Here are the lattice parameter a, elastic constant C13 and linear thermal expansion coefficient at 300 K I got for 7 crystals of space group P3m1 that contain sulfur. All values were calculated in VASP 6.6.1 with PBEsol.

\begin{tabular}{lrrr}
\hline
crystal & a (Å) & C13 (GPa) & linear thermal expansion at 300 K (×10⁻⁶/K) \\
\hline
MgZn2S3 & 3.8503 & 44 & 5.6 \\
BeCdSeS & 3.7982 & 43 & 7.0 \\
CdHgSeS & 4.2380 & 40 & 3.5 \\
MgCd2TeS2 & 4.2366 & 35 & 4.0 \\
LuCuS2 & 3.8029 & 54 & 11.9 \\
Zn2CdTeS2 & 4.0434 & 40 & 6.5 \\
Mg2TeS & 4.2788 & 32 & 4.6 \\
\hline
\end{tabular}

Of all the crystals in the table, LuCuS2 came out with the largest linear thermal expansion coefficient at 300 K, 11.9 ×10⁻⁶/K, while CdHgSeS came out with the smallest linear thermal expansion coefficient at 300 K, 3.5 ×10⁻⁶/K. Crystals with a larger linear thermal expansion coefficient at 300 K mostly had a smaller lattice parameter a. One exception was LuCuS2: its linear thermal expansion coefficient at 300 K was larger than that of BeCdSeS (11.9 ×10⁻⁶/K against 7.0 ×10⁻⁶/K), yet its lattice parameter a was larger (3.8029 Å against 3.7982 Å). For the 3 crystals that contain magnesium, the linear thermal expansion coefficient at 300 K averaged 4.7 ×10⁻⁶/K, compared with 7.2 ×10⁻⁶/K for the remaining ones.